The table below lists the mean nearest-neighbour distance and electron affinity of 13 films that contain zinc, all calculated with PBEsol in Quantum ESPRESSO.

```
crystal	crystal structure	film	mean nearest-neighbour distance (Å)	electron affinity (eV)
MgZnNF(11-20)	P-6m2	3.5 Å	1.91	2.80
ZnSn2O3(100)	C2/m	13.3 Å	2.06	3.06
Mg3ZnO4(11-20)	R-3m	7.5 Å	2.03	3.30
Zn2TeSe(11-20)	P3m1	6.2 Å	2.44	3.52
ZnS(110)	zinc blende	11.4 Å	2.28	3.69
MgZnO2(11-20)	R-3m	7.5 Å	2.03	3.77
ZnCl2(010)	Pna2_1	15.6 Å	2.23	4.01
Zn2Cd2TeSe3(010)	Cm	10.5 Å	2.49	4.07
Zn5Te4Se(100)	I-4	18.9 Å	2.51	4.10
ZnCd4Se2S3(100)	Imm2	8.2 Å	2.43	4.26
MgZn2CdO4(11-20)	P3m1	6.6 Å	1.94	4.48
ZnSnP2(110)	I-42d	6.0 Å	2.38	5.09
ZnSnO3(0001)	R-3	18.7 Å	2.00	5.22
```

The mean nearest-neighbour distance ranges from 1.91 Å for MgZnNF(11-20) to 2.51 Å for Zn5Te4Se(100). Knowing the mean nearest-neighbour distance of a crystal in this set says little about its electron affinity.